# Transverse speed of sound, elastic constant C33, volume per atom and maximum zone-centre phonon frequency without LO shift calculated for crystals of four elements

This table records the calculated transverse speed of sound, elastic constant C33, volume per atom and maximum zone-centre phonon frequency without LO shift for 10 crystals of four elements. All calculations were done with PET-OMat-S in UPET.

| crystal | structure | transverse speed of sound (km/s) | C33 (GPa) | volume per atom (Å³) | max. phonon at Γ, no LO shift (cm⁻¹) |
|---|---|---|---|---|---|
| HfWCN | R3m | 3.3 | 466 | 11.21 | 691.0 |
| Co3PtSi3Ge | R3 | 2.7 | 315 | 12.20 | 378.6 |
| FeNiPdPt | R3m | 2.4 | 299 | 13.64 | 274.7 |
| Li2NbSbO6 | R-3 | 4.3 | 255 | 10.90 | 806.4 |
| VZn2BO6 | R3 | 3.2 | 205 | 10.04 | 1088.3 |
| SmCoPF | P4/nmm | 3.2 | 196 | 14.52 | 374.1 |
| MnZnSn2O6 | R3 | 2.7 | 171 | 12.27 | 577.7 |
| Ga5Sb2As2P | R3m | 2.6 | 113 | 25.66 | 334.6 |
| LiY2ZnIn2 | P-6m2 | 2.3 | 62 | 23.33 | 389.6 |
| Cs3SbAsCl9 | P3m1 | 1.3 | 19 | 34.45 | 307.1 |

Crystals with a higher maximum zone-centre phonon frequency without LO shift mostly had a smaller volume per atom. Ga5Sb2As2P did not follow this tendency. Its maximum zone-centre phonon frequency without LO shift was higher than that of FeNiPdPt (334.6 cm⁻¹ against 274.7 cm⁻¹), yet its volume per atom was larger, at 25.66 Å³ against 13.64 Å³.

The results did not tell us which of these crystals can actually be made, and some of them have so far existed only on paper.